### Table of outward shift of the neighbours, gap between filled and empty levels and defect formation energy for point defects in crystals that contain oxygen

The values in this table are calculated outward shift of the neighbours, gap between filled and empty levels and defect formation energy for 13 point defects in crystals that contain oxygen, obtained with PBE as implemented in VASP.

\begin{tabular}{lrrrrr}
\hline
crystal & crystal structure & defect & mean outward shift of neighbours (Å) & gap between filled and empty levels (eV) & defect formation energy (eV) \\
\hline
WO3 & P4/nmm & W vacancy, cell of 31 atoms & 0.06 & 0.00 & 18.325 \\
MnSO4 & Cmcm & Mn vacancy, cell of 35 atoms & 0.25 & 0.00 & 2.622 \\
HfSnO4 & Cmmm & Hf vacancy, cell of 23 atoms & 0.16 & 0.00 & 16.879 \\
In2O3 & R-3c & O vacancy, cell of 29 atoms & -0.05 & 0.00 & 3.625 \\
MgZnO2 & P3m1 & Zn vacancy, cell of 35 atoms & 0.25 & 0.00 & 5.523 \\
MgO & rock salt & Mg vacancy, cell of 53 atoms & 0.11 & 0.00 & 8.141 \\
NaCNO & R3m & Na vacancy, cell of 31 atoms & 0.21 & 0.00 & 4.713 \\
MgZn2O3 & Cm & Zn vacancy (site 1 of 4), cell of 23 atoms & 0.19 & 0.00 & 5.470 \\
MgZnGe2O6 & Pmc2\_1 & Zn vacancy, cell of 39 atoms & 0.13 & 0.02 & 5.403 \\
Ta2O5 & Cmmm & O vacancy (site 3 of 3), cell of 27 atoms & -0.21 & 1.11 & 2.309 \\
MgZn3O4 & Pm-3m & Mg-on-Zn antisite, cell of 32 atoms & -0.03 & 1.14 & -2.893 \\
MgCdSn2O6 & Cm & O vacancy (site 2 of 6), cell of 29 atoms & -0.22 & 1.58 & 3.175 \\
SiGeO4 & Pc & Si-on-Ge antisite, cell of 24 atoms & -0.13 & 4.24 & -3.557 \\
\hline
\end{tabular}

At 18.325 eV, the defect formation energy of the W vacancy in WO3 is the highest in the table. The lowest is that of the Si-on-Ge antisite in SiGeO4, at -3.557 eV. The gap between filled and empty levels and the defect formation energy tend to move in opposite directions: a larger gap between filled and empty levels usually goes with a lower defect formation energy. The tendency does not hold for the Zn vacancy in MgZnGe2O6 and the Mn vacancy in MnSO4. Although the gap between filled and empty levels of the Zn vacancy in MgZnGe2O6, 0.02 eV, is larger than that of the Mn vacancy in MnSO4, 0.00 eV, its defect formation energy of 5.403 eV is higher than the 2.622 eV of the Mn vacancy in MnSO4.